The table below gives the change in volume per atom and distance to the site's neighbours of 14 point defects in crystals that contain hafnium. All values come from PET-OMat-S calculations carried out in UPET.

```
crystal      crystal structure                      defect  change in volume (%)  mean distance to neighbours (Å)
Ba3Hf2SnO9              P4/mmm                     5.56% N                  0.63                            2.119
HfO2                    Pca2_1                    12.5% Zr                  0.38                            2.173
HfTi2CN2                 P-3m1   V-doped, cell of 24 atoms                 −0.69                            2.181
HfTi2N3                  P-3m1  Sn-doped, cell of 24 atoms                  2.68                            2.188
ZrHfVN3                   P3m1  Ti-doped, cell of 24 atoms                 −1.86                            2.225
HfTiBN                     R3m                     14.3% C                  0.41                            2.247
Zr3HfO8                  P-4m2                     16.7% Y                  2.62                            2.254
HfN                  rock salt  Sc-doped, cell of 54 atoms                 −0.07                            2.272
HfTaC2                    R-3m  Zr-doped, cell of 28 atoms                  1.08                            2.304
HfSiC2                      Cm   P-doped, cell of 32 atoms                  0.56                            2.392
Zr3HfN4                   Imm2                      25% Cl                 12.94                            2.581
HfTi2NiSi4                  Pm                      25% Mn                 −1.42                            2.629
Hf2Ti5NbSi8               Pmm2  Na-doped, cell of 32 atoms                  0.72                            2.976
Zr3Hf2Al                   R32  Ta-doped, cell of 24 atoms                 −0.92                            3.134
```

The data reveal no systematic link between the distance to the site's neighbours and the change in volume per atom. Ta-doped Zr3Hf2Al shows the largest distance to the site's neighbours in the table (3.134 Å), while Ba3Hf2SnO9 with 5.56% N shows the smallest (2.119 Å).